# Volume per atom, Debye temperature and density in a set of crystals that contain manganese

This table gathers calculated volume per atom, Debye temperature and density for 16 crystals that contain manganese. The calculations were done in SevenNet 0.13.0 with SevenNet-l3i5.

| crystal | structure | volume per atom (Å³) | elastic Debye temperature (K) | density (g/cm³) |
|---|---|---|---|---|
| MnFe2NiB2 | Cmm2 | 9.096 | 585 | 7.51 |
| TiV3Mn4B4 | Amm2 | 9.719 | 665 | 6.60 |
| Mn2FeNi | P2/m | 10.722 | 497 | 8.69 |
| MnFe6 | C2/m | 10.800 | 506 | 8.57 |
| MnFeNi9Pt | Amm2 | 11.349 | 402 | 10.17 |
| HfTiMn2O6 | R3 | 11.841 | 427 | 6.06 |
| MnFeCoPt | Pmmm | 12.538 | 356 | 12.08 |
| MnFeNiPt | Pmmm | 12.678 | 308 | 11.94 |
| MnCoNiPd | Pmmm | 12.711 | 380 | 9.11 |
| V2MnRu | P4/mmm | 12.882 | 428 | 8.31 |
| MnCoNi3Pd3 | Pmm2 | 12.943 | 377 | 9.77 |
| MnFe3CoPd3 | Pmm2 | 13.534 | 343 | 9.21 |
| MnF2 | P4_2/mnm | 13.790 | 362 | 3.73 |
| Mn3Sb | Cu3Au type | 13.854 | 446 | 8.59 |
| MnZn3 | Cu3Au type | 13.993 | 255 | 7.45 |
| MnNiTe2 | R-3m | 19.774 | 238 | 7.74 |

Crystals with a larger volume per atom mostly have a lower Debye temperature. Mn3Sb and MnFeCoPt go against this. Although Mn3Sb has the larger volume per atom of the two, 13.854 Å³ against 12.538 Å³, its Debye temperature is higher, 446 K against 356 K.